## Films with (11-20) faces, calculated ionisation energy and minimum direct gap

Table lists 20 films with (11-20) faces with ionisation energy and minimum direct gap, calculated with LDA in GPAW 26.7.0. Input structures: relaxed with PBE.

```json
[
  {"crystal": "KNaCl2(11-20)", "crystal structure": "R-3m", "film": "4.3 Å", "ionisation energy (eV)": 6.435, "minimum direct gap (eV)": 4.5},
  {"crystal": "NaInF4(11-20)", "crystal structure": "R-3m", "film": "5.8 Å", "ionisation energy (eV)": 9.264, "minimum direct gap (eV)": 4.3},
  {"crystal": "RbLaCl4(11-20)", "crystal structure": "R-3m", "film": "10.2 Å", "ionisation energy (eV)": 7.049, "minimum direct gap (eV)": 3.9},
  {"crystal": "ZnS(11-20)", "crystal structure": "wurtzite", "film": "7.7 Å", "ionisation energy (eV)": 6.442, "minimum direct gap (eV)": 2.5},
  {"crystal": "GaAlN2(11-20)", "crystal structure": "P3m1", "film": "9.5 Å", "ionisation energy (eV)": 6.159, "minimum direct gap (eV)": 2.2},
  {"crystal": "CuCl(11-20)", "crystal structure": "wurtzite", "film": "5.7 Å", "ionisation energy (eV)": 5.872, "minimum direct gap (eV)": 2.1},
  {"crystal": "MgZnO2(11-20)", "crystal structure": "R3m", "film": "9.8 Å", "ionisation energy (eV)": 5.972, "minimum direct gap (eV)": 1.9},
  {"crystal": "GaAlP2(11-20)", "crystal structure": "P3m1", "film": "7.8 Å", "ionisation energy (eV)": 5.887, "minimum direct gap (eV)": 1.9},
  {"crystal": "CdZnS2(11-20)", "crystal structure": "R3m", "film": "8.0 Å", "ionisation energy (eV)": 6.319, "minimum direct gap (eV)": 1.8},
  {"crystal": "In3SbP2(11-20)", "crystal structure": "P3m1", "film": "4.4 Å", "ionisation energy (eV)": 5.396, "minimum direct gap (eV)": 1.6},
  {"crystal": "ZnCd2Te3(11-20)", "crystal structure": "P3m1", "film": "6.9 Å", "ionisation energy (eV)": 5.510, "minimum direct gap (eV)": 1.5},
  {"crystal": "AlGaIn2P4(11-20)", "crystal structure": "P3m1", "film": "10.1 Å", "ionisation energy (eV)": 5.528, "minimum direct gap (eV)": 1.4},
  {"crystal": "CuAgBr2(11-20)", "crystal structure": "P3m1", "film": "4.2 Å", "ionisation energy (eV)": 5.000, "minimum direct gap (eV)": 1.3},
  {"crystal": "SnPb2SeS2(11-20)", "crystal structure": "P3m1", "film": "8.5 Å", "ionisation energy (eV)": 4.708, "minimum direct gap (eV)": 1.1},
  {"crystal": "GeSnTeS(11-20)", "crystal structure": "R3m", "film": "6.3 Å", "ionisation energy (eV)": 5.033, "minimum direct gap (eV)": 0.9},
  {"crystal": "InSb(11-20)", "crystal structure": "wurtzite", "film": "9.4 Å", "ionisation energy (eV)": 4.857, "minimum direct gap (eV)": 0.9},
  {"crystal": "GaInSb2(11-20)", "crystal structure": "P3m1", "film": "9.1 Å", "ionisation energy (eV)": 5.002, "minimum direct gap (eV)": 0.9},
  {"crystal": "In2AsP(11-20)", "crystal structure": "R3m", "film": "6.4 Å", "ionisation energy (eV)": 5.213, "minimum direct gap (eV)": 0.8},
  {"crystal": "GaInP2(11-20)", "crystal structure": "R3m", "film": "6.1 Å", "ionisation energy (eV)": 5.535, "minimum direct gap (eV)": 0.7},
  {"crystal": "GaInAsN(11-20)", "crystal structure": "P3m1", "film": "5.7 Å", "ionisation energy (eV)": 5.391, "minimum direct gap (eV)": 0.6}
]
```

Where the ionisation energy is higher, the minimum direct gap is mostly larger too. GaInP2(11-20) and CuAgBr2(11-20) go against the trend. Ionisation energy: 5.535 eV and 5.000 eV. Minimum direct gap: 0.7 eV and 1.3 eV, so the minimum direct gap of GaInP2(11-20) is smaller. The ionisation energy of KNaCl2(11-20) (6.435 eV) is close to that of ZnS(11-20) (6.442 eV), but their minimum direct gap values are 4.5 eV and 2.5 eV.